**Computed Young's modulus, density of states near the Fermi level and Fermi velocity of selected crystals with the Heusler structure**

This table collects calculated Young's modulus, density of states near the Fermi level and Fermi velocity for 9 crystals with the Heusler structure. All values come from vdW-DF-cx calculations carried out in SIESTA.

| crystal | Young's modulus (GPa) | DOS within 0.2 eV of the Fermi level (states/eV per atom) | mean Fermi velocity (×10⁵ m/s) |
|---|---|---|---|
| LiLuCu2 | 37.9 | 0.67 | 5.4 |
| Ni2AgSn | 100.5 | 0.59 | 5.9 |
| LuTlCu2 | 118.8 | 0.31 | 8.0 |
| LiIn2Ir | 105.2 | 0.38 | 8.8 |
| LiIn2Rh | 100.8 | 0.38 | 8.9 |
| Li2AgAu | 60.7 | 0.26 | 10.0 |
| LiIn2Pt | 79.7 | 0.24 | 11.3 |
| Zn2AgAu | 110.3 | 0.23 | 14.7 |
| Cd2AgAu | 75.2 | 0.24 | 14.9 |

The Young's modulus is highest for LuTlCu2 and lowest for LiLuCu2, the two values being 118.8 GPa and 37.9 GPa. Across the table, the Young's modulus does not follow the density of states near the Fermi level in any evident way. Among the entries, 5 crystals contain lithium. Their mean Young's modulus is 76.9 GPa, while that of the others is 101.2 GPa.